For 8 films with (100) faces, ionisation energy and electron affinity were calculated with LDA using GPAW 26.7.0. The results are given below. Structures used in these calculations had been relaxed with r2SCAN.

\begin{tabular}{lrrrr}
\hline
crystal & crystal structure & film & ionisation energy (eV) & electron affinity (eV) \\
\hline
GeSnO4(100) & P-42\_1m & 6.9 Å & 8.082 & 6.4 \\
HfSnO4(100) & Cmmm & 13.5 Å & 7.798 & 6.3 \\
TlS(100) & I4/mcm & 11.5 Å & 5.781 & 4.8 \\
AlGa2As3(100) & Imm2 & 8.0 Å & 5.314 & 4.3 \\
AlGa2N3(100) & Cmc2\_1 & 14.2 Å & 6.243 & 3.9 \\
CuBiSeO(100) & P4/nmm & 3.9 Å & 4.121 & 3.8 \\
BPS4(100) & I-4 & 7.9 Å & 5.335 & 3.4 \\
NaHS(100) & P2\_1/m & 11.3 Å & 5.135 & 2.5 \\
\hline
\end{tabular}

The highest ionisation energy in the table belongs to GeSnO4(100) (8.082 eV), the lowest to CuBiSeO(100) (4.121 eV). The data show a tendency for a larger electron affinity to go with a higher ionisation energy. TlS(100) and AlGa2N3(100) deviate from this tendency. TlS(100) has the larger electron affinity of the two (4.8 eV against 3.9 eV), yet its ionisation energy is lower than that of AlGa2N3(100) (5.781 eV against 6.243 eV).